# Computed mean nearest-neighbour distance, ionisation energy, electron affinity and minimum direct gap across films that contain silicon

Below are 16 films that contain silicon with their mean nearest-neighbour distance, ionisation energy, electron affinity and minimum direct gap. All values were calculated with r2SCAN using the unnamed code.

| crystal | crystal structure | film | mean nearest-neighbour distance (Å) | ionisation energy (eV) | electron affinity (eV) | minimum direct gap (eV) |
|---|---|---|---|---|---|---|
| SiGeO4(110) | C222_1 | 15.0 Å | 1.64 | 8.61 | 3.6 | 5.1 |
| TiSiO4(100) | Cmmm | 15.7 Å | 1.79 | 7.82 | 6.5 | 1.3 |
| SiS2(110) | I-42d | 13.6 Å | 2.10 | 7.03 | 4.2 | 2.9 |
| Si2N2O(010) | Cmc2_1 | 11.0 Å | 1.65 | 6.79 | 3.1 | 3.8 |
| Sc2TiSiO7(010) | Cm | 13.0 Å | 1.77 | 6.49 | 2.2 | 4.3 |
| Y2Si2O7(110) | C2/m | 5.4 Å | 1.73 | 6.32 | 2.0 | 4.3 |
| Th5Si5S4O16(110) | – | 13 Å, S at the surface | 1.83 | 6.20 | 3.7 | 2.5 |
| LiSiNO(100) | Pca2_1 | 7.9 Å | 1.68 | 6.19 | 2.1 | 4.1 |
| CdAg2SiS4(100) | I-42m | 8.3 Å | 2.24 | 5.98 | 5.5 | 0.7 |
| CdSiN2(010) | Pna2_1 | 10.0 Å | 1.84 | 5.74 | 3.9 | 2.1 |
| Ag2SiTe3(010) | Cmc2_1 | 11.4 Å | 2.57 | 5.22 | 4.2 | 1.0 |
| SrCu2SiS4(100) | I-42m | 12.3 Å | 2.28 | 4.91 | 3.1 | 1.8 |
| Sr2HfSiO6(110) | Fm-3m | 5.5 Å | 1.91 | 4.86 | 2.8 | 2.0 |
| CdSiBi2(110) | I-42d | 4.6 Å | 2.66 | 4.74 | 4.2 | 0.6 |
| TiSiC2(11-20) | P3m1 | 6.4 Å | 1.88 | 4.41 | 3.3 | 1.1 |
| KAgSiO3(001) | C2/c | 10.0 Å | 1.86 | 4.06 | 1.5 | 2.7 |

On the whole, the minimum direct gap falls as the mean nearest-neighbour distance rises. For SiS2(110) and TiSiO4(100) the order is different: SiS2(110) has the larger mean nearest-neighbour distance (2.10 Å versus 1.79 Å), while its minimum direct gap (2.9 eV) is larger than that of TiSiO4(100) (1.3 eV). Compare TiSiO4(100) and Sc2TiSiO7(010): close in mean nearest-neighbour distance (1.79 Å, 1.77 Å), they are well apart in minimum direct gap (1.3 eV, 4.3 eV). The largest mean nearest-neighbour distance belongs to CdSiBi2(110) and the smallest mean nearest-neighbour distance to SiGeO4(110).